The density of states near the Fermi level and mean nearest-neighbour distance in this table rest on calculations with PBE in the unnamed code and cover 15 films with (110) faces.

| crystal | crystal structure | film | DOS within 0.2 eV of the Fermi level (states/eV per atom) | mean nearest-neighbour distance (Å) |
|---|---|---|---|---|
| ZrTiC2(110) | P4/mmm | 20.5 Å | 0.14 | 2.2287 |
| Cd2TeSe(110) | – | 8 Å, Te at the surface | 0.30 | 2.8117 |
| In2Au(110) | antifluorite | 7.1 Å | 0.43 | 2.8767 |
| Al5NiPt2Ru2(110) | P4mm | 8.7 Å | 0.47 | 2.5283 |
| Sc2CN(110) | P4/mmm | 4.6 Å | 0.57 | 2.2089 |
| Al2CuIr(110) | Cmme | 4.3 Å | 0.59 | 2.5131 |
| TiNb4N5(110) | I4/mmm | 4.4 Å | 0.61 | 2.1375 |
| TiVSi2Ge2(110) | F222 | 4.2 Å | 0.62 | 2.5285 |
| NiCuAgSn(110) | F-43m | 4.4 Å | 0.62 | 2.6165 |
| IrO2(110) | rutile | 6.4 Å | 0.67 | 1.9712 |
| Ti3Pd5(110) | P4/mmm | 9.3 Å | 0.86 | 2.6134 |
| Sc2Ta2GaAs(110) | F222 | 4.5 Å | 0.88 | 2.7182 |
| FeCo2Pt(110) | – | 8 Å, Pt at the surface | 1.02 | 2.4457 |
| CuAuPtRu(110) | Pmm2 | 9.0 Å | 1.14 | 2.5907 |
| TiRe2Mo(110) | Heusler | 6.6 Å | 1.14 | 2.6414 |

No crystal here exceeds In2Au(110) in mean nearest-neighbour distance (2.8767 Å), and none falls below IrO2(110) (1.9712 Å). In these crystals, the density of states near the Fermi level does not follow the mean nearest-neighbour distance in any clear way. NiCuAgSn(110) and CuAuPtRu(110) have nearly the same mean nearest-neighbour distance (2.6165 Å and 2.5907 Å) but clearly different densities of states near the Fermi level (0.62 states/eV per atom and 1.14 states/eV per atom).